Oxygen vacancies in crystals that contain oxygen: defect formation energy, outward shift of the neighbours and maximum shift of a host atom

Below are PET-OMat-S+D3(BJ) results for 12 oxygen vacancies in crystals that contain oxygen. The calculations were run in UPET and give the defect formation energy, outward shift of the neighbours and maximum shift of a host atom of each crystal.

\begin{tabular}{lrrrrr}
\hline
crystal & crystal structure & defect & defect formation energy (eV) & mean outward shift of neighbours (Å) & max. shift of a host atom (Å) \\
\hline
ZnO & rock salt & O vacancy, cell of 31 atoms & 1.573 & -0.1 & 0.079 \\
SnO2 & P4\_2/mnm & O vacancy, cell of 23 atoms & 1.552 & -0.1 & 0.120 \\
Ta2O5 & C2/c & O vacancy (site 1 of 3), cell of 27 atoms & 2.433 & 0.0 & 0.064 \\
GeO2 & P3\_221 & O vacancy, cell of 26 atoms & 0.688 & -0.3 & 0.330 \\
ZrO2 & P2\_1/c & O vacancy (3-fold site), cell of 23 atoms & 1.060 & 0.0 & 0.243 \\
HfO2 & P2\_1/c & O vacancy (4-fold site), cell of 23 atoms & 1.111 & 0.0 & 0.060 \\
Rh2O3 & R-3c & O vacancy, cell of 39 atoms & 1.752 & -0.1 & 0.135 \\
TiO2 & Fd-3m & O vacancy, cell of 23 atoms & 1.655 & -0.1 & 0.160 \\
MgO & rock salt & O vacancy, cell of 53 atoms & 1.675 & 0.0 & 0.011 \\
La2O3 & P-3m1 & O vacancy (6-fold site), cell of 29 atoms & 0.686 & 0.0 & 0.041 \\
Al2O3 & R3m & O vacancy (site 2 of 3), cell of 34 atoms & 1.608 & -0.1 & 0.705 \\
SiO2 & Ima2 & O vacancy (site 3 of 3), cell of 35 atoms & 1.168 & -0.3 & 0.320 \\
\hline
\end{tabular}

- Outward shift of the neighbours and maximum shift of a host atom tend to move in opposite directions. Where the outward shift of the neighbours is larger, the maximum shift of a host atom is usually smaller.
- The O vacancy in ZrO2 and the O vacancy in ZnO run against this trend. The O vacancy in ZrO2 has the larger outward shift of the neighbours (0.0 Å against -0.1 Å). Yet its maximum shift of a host atom is larger, at 0.243 Å against 0.079 Å.
- The maximum shift of a host atom of the O vacancy in Al2O3 is the largest in this set, at 0.705 Å. At the other end, the O vacancy in MgO has a maximum shift of a host atom of 0.011 Å.

All defects are neutral. Their energies refer to atoms exchanged with the pure elements.